Calculated minimum direct gaps of crystals that contain aluminium

Here we collect the minimum direct gaps of 16 crystals that contain aluminium. The values come from calculations with rSCAN, run in VASP 6.6.1. The crystal structures had been relaxed with r2SCAN before these calculations. The mean atomic mass is not a calculated result. It follows from the formula.

```
crystal             minimum direct gap (eV)  mean atomic mass (u)
AlB3P2N2 (P3m1)                         1.0                 18.67
Al2SiO5 (Cmcm)                          6.5                 20.26
Al2SiO5 (C2/c)                          6.9                 20.26
AlPO4 (Pnma)                            6.6                 20.33
ScAlO3 (Cm)                             3.5                 23.99
Al2PN (P-4m2)                           2.1                 24.74
SrTiAl2O6 (P4/mmm)                      1.0                 28.54
ScAl2InO6 (R3)                          4.2                 30.97
SrHfAl2O6 (P4/mmm)                      3.2                 41.61
Al4As3P (Cm)                            2.2                 45.46
Al2Ru (Fddd)                            1.3                 51.68
AlGa2As2P (Imm2)                        1.8                 57.87
Al3Sb2As (Imm2)                         1.4                 66.56
Al2GaBSb4 (Cm)                          0.3                 77.69
Al2Ga3Sb4As (Imm2)                      0.6                 82.51
AlGaIn6Te8 (Amm2)                       0.4                112.90
```

The smallest minimum direct gap belongs to Al2GaBSb4 (0.3 eV). The largest belongs to Al2SiO5 (C2/c) (6.9 eV). The mean atomic mass and the minimum direct gap tend to move in opposite directions. A higher mean atomic mass usually goes with a smaller minimum direct gap. An exception is ScAl2InO6. Its mean atomic mass of 30.97 u is higher than the 18.67 u of AlB3P2N2. Its minimum direct gap of 4.2 eV is larger than the 1.0 eV of AlB3P2N2. The calculations say nothing about whether these crystals can be made. Some of them exist only on paper.